# Maximum shift of a host atom and density of states near the Fermi level across point defects in crystals that contain molybdenum

The table below lists the calculated maximum shift of a host atom and density of states near the Fermi level of 8 point defects in crystals that contain molybdenum. All values were obtained with r2SCAN in VASP.

```
crystal	crystal structure	defect	max. shift of a host atom (Å)	DOS within 0.4 eV of the Fermi level (states/eV per atom)
TaWMo2P4	Amm2	Mo vacancy (site 1 of 2), cell of 23 atoms	0.07	0.33
MoB2	R-3m	H interstitial, cell of 25 atoms	0.07	0.26
TaW2MoSi8	P2/m	Si vacancy (next to 1 Mo, 5 Si, 2 Ta and 2 W), cell of 23 atoms	0.09	0.33
TaNbMo2C2	P3m1	B interstitial, cell of 25 atoms	0.11	0.40
TaWMo2N4	P2/m	Ta vacancy, cell of 31 atoms	0.13	0.42
PtIrMo6	Pm-3	Mo vacancy, cell of 31 atoms	0.15	0.98
TiMoN2	P3m1	Mo vacancy (site 2 of 2), cell of 31 atoms	0.15	0.49
Ti3Al8Mo	Imm2	C interstitial, cell of 25 atoms	0.18	0.48
```

Crystals with a higher density of states near the Fermi level tend, on the whole, to have a larger maximum shift of a host atom as well. The tendency does not hold everywhere. For the Mo vacancy in PtIrMo6, the density of states near the Fermi level is 0.98 states/eV per atom, above the 0.48 states/eV per atom of the C interstitial in Ti3Al8Mo, but the maximum shift of a host atom of the Mo vacancy in PtIrMo6, 0.15 Å, is smaller than that of the C interstitial in Ti3Al8Mo, 0.18 Å. Of all the entries, the Mo vacancy in PtIrMo6 shows the highest density of states near the Fermi level and the H interstitial in MoB2 the lowest: 0.98 states/eV per atom against 0.26 states/eV per atom.